Elastic constant C12, volume per atom and Young's modulus of crystals that contain nitrogen

The table below lists elastic constant C12, volume per atom and Young's modulus for 17 crystals that contain nitrogen. These are calculated values, obtained with PET-OMAD-S using UPET.

```json
[
  {"crystal": "AlCN2 (P6_3/mmc)", "C12 (GPa)": 105.5, "volume per atom (Å³)": 8.87, "Young's modulus (GPa)": 320.8},
  {"crystal": "GaInB2N4 (I-4)", "C12 (GPa)": 160.8, "volume per atom (Å³)": 8.92, "Young's modulus (GPa)": 357.8},
  {"crystal": "Ti2MoCN2 (I4/mmm)", "C12 (GPa)": 238.1, "volume per atom (Å³)": 9.65, "Young's modulus (GPa)": 388.7},
  {"crystal": "MoN (WC type)", "C12 (GPa)": 193.9, "volume per atom (Å³)": 9.89, "Young's modulus (GPa)": 328.2},
  {"crystal": "HfTi3CN3 (Pm-3m)", "C12 (GPa)": 95.4, "volume per atom (Å³)": 10.04, "Young's modulus (GPa)": 412.5},
  {"crystal": "Ga3InN4 (I4/mmm)", "C12 (GPa)": 152.3, "volume per atom (Å³)": 10.31, "Young's modulus (GPa)": 303.6},
  {"crystal": "Si3N4 (P6_3/m)", "C12 (GPa)": 186.8, "volume per atom (Å³)": 10.49, "Young's modulus (GPa)": 280.2},
  {"crystal": "ZrTiNbN3 (P3m1)", "C12 (GPa)": 149.3, "volume per atom (Å³)": 10.52, "Young's modulus (GPa)": 337.2},
  {"crystal": "Sc4AlN5 (I4/mmm)", "C12 (GPa)": 65.9, "volume per atom (Å³)": 10.66, "Young's modulus (GPa)": 390.1},
  {"crystal": "Zr2VCN2 (P3m1)", "C12 (GPa)": 140.6, "volume per atom (Å³)": 10.86, "Young's modulus (GPa)": 370.6},
  {"crystal": "Hf4Ta2CN5 (P-3m1)", "C12 (GPa)": 161.0, "volume per atom (Å³)": 11.16, "Young's modulus (GPa)": 370.6},
  {"crystal": "Y2ScGaN4 (R3m)", "C12 (GPa)": 136.4, "volume per atom (Å³)": 12.24, "Young's modulus (GPa)": 192.4},
  {"crystal": "Ti3InN (Pm-3m)", "C12 (GPa)": 117.5, "volume per atom (Å³)": 14.29, "Young's modulus (GPa)": 125.6},
  {"crystal": "CaMg2AsN (P4/mmm)", "C12 (GPa)": 65.3, "volume per atom (Å³)": 16.90, "Young's modulus (GPa)": 150.1},
  {"crystal": "Al5As2P2N (R3m)", "C12 (GPa)": 76.2, "volume per atom (Å³)": 19.22, "Young's modulus (GPa)": 82.8},
  {"crystal": "In8As4P3N (R3m)", "C12 (GPa)": 41.9, "volume per atom (Å³)": 25.35, "Young's modulus (GPa)": 70.8},
  {"crystal": "Sr6BiPN2 (Fm-3m)", "C12 (GPa)": 9.2, "volume per atom (Å³)": 26.32, "Young's modulus (GPa)": 97.8}
]
```

Crystals with a larger volume per atom tend to have a lower Young's modulus, though this is a tendency rather than a strict rule. Sc4AlN5 and AlCN2 are a case where the trend breaks. Although Sc4AlN5 has the larger volume per atom, at 10.66 Å³ versus 8.87 Å³, its Young's modulus is higher, at 390.1 GPa versus 320.8 GPa. The mean Young's modulus is 83.8 GPa for the 3 crystals that contain phosphorus and 309.2 GPa for all the others. The Young's modulus is highest for HfTi3CN3, with 412.5 GPa, and lowest for In8As4P3N, with 70.8 GPa.